We calculated maximum shift of a host atom, outward shift of the neighbours and defect formation energy for 8 point defects in crystals that contain scandium. The method was r2SCAN, and the program was VASP.

```
crystal,crystal structure,defect,max. shift of a host atom (Å),mean outward shift of neighbours (Å),defect formation energy (eV)
ScBiSO2,P-6m2,"Sc vacancy, cell of 29 atoms",0.50,0.378,10.37
Sc2AlInO6,R3,"In vacancy, cell of 39 atoms",0.37,0.170,8.06
ScInO3,R-3,"In vacancy, cell of 39 atoms",0.25,0.187,9.07
YSc2InN4,Pmmm,"Sc vacancy, cell of 31 atoms",0.20,0.182,9.24
ScInN2,C2/m,"Sc vacancy (site 2 of 2), cell of 23 atoms",0.17,0.160,9.85
YScN2,P4/mmm,"Y vacancy, cell of 31 atoms",0.11,0.100,9.68
Sc4Ir7Si6,Im-3m,"Ir vacancy (6-fold site), cell of 33 atoms",0.10,0.098,5.76
YSc2In2N5,R3m,"Y-on-In antisite (site 1 of 2), cell of 30 atoms",0.05,0.029,-3.92
```

The Sc vacancy in ScBiSO2 has the largest outward shift of the neighbours in the table, at 0.378 Å. The Y-on-In antisite in YSc2In2N5 has the smallest, at 0.029 Å. Sorting by the maximum shift of a host atom roughly sorts the crystals by the outward shift of the neighbours as well, in the same direction. One exception involves the In vacancy in Sc2AlInO6 and the In vacancy in ScInO3. Of the two, the In vacancy in Sc2AlInO6 has the larger maximum shift of a host atom, 0.37 Å to 0.25 Å. Its outward shift of the neighbours, at 0.170 Å, is smaller than the 0.187 Å of the In vacancy in ScInO3.

Each defect is neutral. Its energy is given for atoms exchanged with the pure elements.